**Table of mean nearest-neighbour distance, minimum optical phonon frequency and bulk modulus for crystals of four elements**

The table lists the mean nearest-neighbour distance, minimum optical phonon frequency and bulk modulus of 11 crystals of four elements, calculated with PET-MAD-S 1.6 in UPET 0.3.1.

| crystal | structure | mean nearest-neighbour distance (Å) | min. optical phonon at Γ (cm⁻¹) | bulk modulus (GPa) |
|---|---|---|---|---|
| K2Mg2SbP | P3m1 | 2.9038 | 34.85 | 23 |
| Zn2CdHgTe4 | Cm | 2.6990 | 21.73 | 42 |
| ZrTaSiGe | Pm | 2.5788 | 93.67 | 154 |
| Zn4CdTe4S | Imm2 | 2.5476 | 43.26 | 48 |
| Ga3In3SbAs5 | Cm | 2.5354 | 40.97 | 56 |
| Al7Sb2As4P | R3m | 2.4728 | 35.43 | 63 |
| Al3Ga2As3P2 | R3m | 2.4051 | 52.72 | 71 |
| WMoSiN | Pmm2 | 2.2655 | 159.30 | 250 |
| CaScAgN2 | R3m | 2.2272 | 95.13 | 86 |
| ZrHf2Nb2N5 | I4mm | 2.2271 | 52.84 | 235 |
| ScAlBiN3 | P3m1 | 2.2107 | 61.47 | 172 |

Of all entries, WMoSiN has the highest bulk modulus (250 GPa) and K2Mg2SbP the lowest (23 GPa). As a rule, where the minimum optical phonon frequency is higher, the bulk modulus is higher too.

One exception is CaScAgN2. Its minimum optical phonon frequency is higher than that of ZrHf2Nb2N5, 95.13 cm⁻¹ against 52.84 cm⁻¹, but its bulk modulus is lower, 86 GPa against 235 GPa. One more counterexample is given by Zn4CdTe4S and Al7Sb2As4P. The minimum optical phonon frequency of Zn4CdTe4S, 43.26 cm⁻¹, is higher than the 35.43 cm⁻¹ of Al7Sb2As4P, yet the bulk modulus of Zn4CdTe4S, 48 GPa, is lower than the 63 GPa of Al7Sb2As4P. Averaged over the 4 crystals that contain nitrogen, the bulk modulus is 186 GPa, against 65 GPa for the others.